**Calculated degree of spin polarisation near the Fermi level, Fermi velocity and net spin moment per atom for crystals of space group P4/mmm**

For 11 crystals of space group P4/mmm the table gives degree of spin polarisation near the Fermi level, Fermi velocity and net spin moment per atom, each value calculated at the LDA level with Quantum ESPRESSO. Before any of this, the structures had been relaxed with a different method, PBE.

| crystal | degree of spin polarisation (%) | mean Fermi velocity (×10⁵ m/s) | net moment per atom (μB) |
|---|---|---|---|
| Mn2PdPt | 41 | 5.40 | 2.227 |
| CrMoC2 | 32 | 3.04 | 0.388 |
| MnGa | 29 | 4.85 | 1.231 |
| CoPt | 65 | 3.70 | 1.137 |
| Mn2CoPd | 44 | 3.44 | 2.258 |
| MnAl2Ni | 25 | 4.03 | 0.522 |
| Al2CoCu | 2 | 4.46 | 0.045 |
| NiPt | 52 | 3.06 | 0.524 |
| FeNiIr2 | 12 | 3.02 | 0.828 |
| MnFeCo2 | 55 | 2.73 | 2.237 |
| MnFeNi2 | 32 | 3.08 | 1.821 |

Mn2PdPt comes out with the highest Fermi velocity in the table, 5.40 ×10⁵ m/s, while MnFeCo2 has the lowest, 2.73 ×10⁵ m/s. As far as this table goes, the Fermi velocity and the degree of spin polarisation near the Fermi level have no clear connection. Of the crystals here, 3 contain iron. Their mean Fermi velocity is 2.94 ×10⁵ m/s, against 4.00 ×10⁵ m/s for the others.